Calculated bulk modulus, transverse speed of sound and Poisson's ratio for crystals that contain indium

Values of bulk modulus, transverse speed of sound and Poisson's ratio for 17 crystals that contain indium are given below. They were computed with MACE 0.3.16 using MACE-MPA-0.

```
crystal       structure  bulk modulus (GPa)  transverse speed of sound (km/s)  Poisson's ratio
Al3Ga2InN6         P31m              167.87                              4.46             0.26
Ti12Al3InN4       Im-3m              142.66                              4.17             0.26
AlGaInN3             Cc              162.22                              3.92             0.27
AlGa2In2N5         R-3m              200.40                              3.85             0.27
ScAlInN3             Cc              128.01                              3.38             0.32
Y2In3N5            R-3m              141.19                              3.25             0.27
Ga3InP4              Cm               76.92                              3.05             0.28
Y2Sc2AlInAs6       P2/m               76.45                              2.49             0.31
GaInAg2O4          C2/m              112.31                              2.44             0.34
AlGa2InSb4         Pmm2               46.95                              2.13             0.29
Ga4In4Sb3As5       P3m1               49.18                              2.10             0.30
GaIn2Sb2P          Imm2               48.83                              2.03             0.31
Ga2In3Sb4As         R3m               43.94                              1.92             0.30
Mn2In8NiCu         P422               56.60                              1.79             0.31
AlIn3Sb3N           R3m               51.43                              1.70             0.36
GaInTeSe             C2               12.86                              1.35             0.20
In4Cu              Ccce               41.99                              1.09             0.40
```

The data show a general tendency for bulk modulus to increase as transverse speed of sound increases. AlGa2InSb4 departs from the tendency relative to Mn2In8NiCu: transverse speed of sound 2.13 km/s against 1.79 km/s, bulk modulus 46.95 GPa against 56.60 GPa. Its bulk modulus is thus lower although its transverse speed of sound is higher. A further exception is Ti12Al3InN4, which has the higher transverse speed of sound (4.17 km/s against 3.85 km/s for AlGa2In2N5), yet its bulk modulus is lower than that of AlGa2In2N5 (142.66 GPa against 200.40 GPa). For the 7 entries that contain nitrogen, the mean bulk modulus is 141.97 GPa. It is 56.60 GPa for all other entries. Bulk modulus: maximum 200.40 GPa for AlGa2In2N5, minimum 12.86 GPa for GaInTeSe.